In this table, 7 films with (110) faces appear with their electron affinity, ionisation energy and minimum direct gap. None of the numbers were measured. All were calculated with rev-vdW-DF2 in VASP. These calculations start from structures that had already been relaxed with r2SCAN.

| crystal | crystal structure | film | electron affinity (eV) | ionisation energy (eV) | minimum direct gap (eV) |
|---|---|---|---|---|---|
| MgGeP2(110) | I-42d | 6.1 Å | 4.790 | 5.41 | 0.6 |
| InSb(110) | zinc blende | 9.2 Å | 4.063 | 4.71 | 0.7 |
| InAgSe2(110) | I-42d | 8.6 Å | 4.768 | 5.81 | 1.0 |
| BP(110) | zinc blende | 6.4 Å | 5.305 | 5.95 | 1.5 |
| Zn3SO2(110) | Cmc2_1 | 5.1 Å | 4.485 | 6.43 | 2.0 |
| AgGaS2(110) | I-42d | 6.0 Å | 4.219 | 6.13 | 2.0 |
| ThCl4(110) | I4_1/amd | 17.9 Å | 4.669 | 8.29 | 3.6 |

The largest electron affinity in the table belongs to BP(110), at 5.305 eV, and the smallest to InSb(110), at 4.063 eV. Sorting the entries by minimum direct gap does not put them in any recognisable order of electron affinity.